Table of maximum gap near the Fermi level and change in volume per atom for point defects in crystals that contain bismuth

We calculate the maximum gap near the Fermi level and change in volume per atom of 14 point defects in crystals that contain bismuth with r2SCAN+D3(BJ) in the unnamed code, and the table below gives the results.

```
crystal      crystal structure                      defect  max. gap near the Fermi level (eV)  change in volume (%)
BiI                       C2/m                      25% Te                                 0.4                 −4.60
Bi2Sb4Te9                   Cm  As-doped, cell of 30 atoms                                 0.4                 −2.11
Bi3SbTe5Se                 R3m  As-doped, cell of 40 atoms                                 0.5                 −1.39
BiSbTeSe2                  R3m   P-doped, cell of 35 atoms                                 0.8                 −1.14
Bi3SbTe3Se3                 Cm  Sn-doped, cell of 30 atoms                                 0.4                 −1.08
GeBiTe3                  P-31m  Sb-doped, cell of 30 atoms                                 0.7                 −0.54
Hg3Bi2S2Cl8               C2/m                      25% Pb                                 3.0                 −0.27
BiS2                      C2/m  Sb-doped, cell of 36 atoms                                 1.3                 −0.11
Ag2BiO3                     Pc  Pd-doped, cell of 24 atoms                                 0.9                 −0.08
Bi2Te2S                   R-3m   I-doped, cell of 35 atoms                                 0.6                  1.32
SrBi2O6                  P-31m   S-doped, cell of 27 atoms                                 1.1                  3.18
TaBiO4                     P-1  Se-doped, cell of 24 atoms                                 2.3                  5.36
Al4Bi2O9                  Pbam  Se-doped, cell of 30 atoms                                 2.3                  5.55
Ti4Bi2O11                 C2/m  Se-doped, cell of 34 atoms                                 2.3                  6.45
```

Se-doped Ti4Bi2O11 has the largest change in volume per atom in the table, 6.45 %, and BiI with 25% Te has the smallest change in volume per atom, −4.60 %. In most cases, a larger maximum gap near the Fermi level goes with a larger change in volume per atom. Hg3Bi2S2Cl8 with 25% Pb and S-doped SrBi2O6 go against this tendency: Hg3Bi2S2Cl8 with 25% Pb has the larger maximum gap near the Fermi level (3.0 eV against 1.1 eV), yet its change in volume per atom is smaller, −0.27 % against 3.18 %.